The table below lists the change in volume per atom and maximum gap near the Fermi level of 12 selenium-doped crystals, all calculated with r2SCAN in the unnamed code.

```
crystal,crystal structure,defect,change in volume (%),max. gap near the Fermi level (eV)
MgTe,NiAs type,"Se-doped, cell of 48 atoms",-0.9,1.46
Ca2Be4As3P,Cm,"Se-doped, cell of 50 atoms",0.0,0.98
GeS2,I-42d,"Se-doped, cell of 48 atoms",0.5,2.86
InSb,zinc blende,"Se-doped, cell of 32 atoms",1.0,0.56
ZnGeP2,I-42d,"Se-doped, cell of 32 atoms",1.5,0.94
Cd2Si2As3P,C2,"Se-doped, cell of 32 atoms",1.6,1.05
Sc2Ge2O7,C2/m,"Se-doped, cell of 33 atoms",2.2,3.74
Mg2C,antifluorite,"Se-doped, cell of 48 atoms",2.5,0.85
MgTi2O5,Cmcm,"Se-doped, cell of 48 atoms",3.0,2.09
GaAgO2,Pna2_1,"Se-doped, cell of 32 atoms",3.7,0.23
GaAlN2,P3m1,"Se-doped, cell of 48 atoms",3.8,2.34
MgO2,Pa-3,"Se-doped, cell of 48 atoms",3.9,3.56
```

We looked for a link between the change in volume per atom and the maximum gap near the Fermi level in this table and found none that is clear. The 3 crystals that contain germanium have a mean maximum gap near the Fermi level of 2.51 eV, the others one of 1.46 eV. The maximum gap near the Fermi level is largest for Se-doped Sc2Ge2O7, at 3.74 eV, and smallest for Se-doped GaAgO2, at 0.23 eV.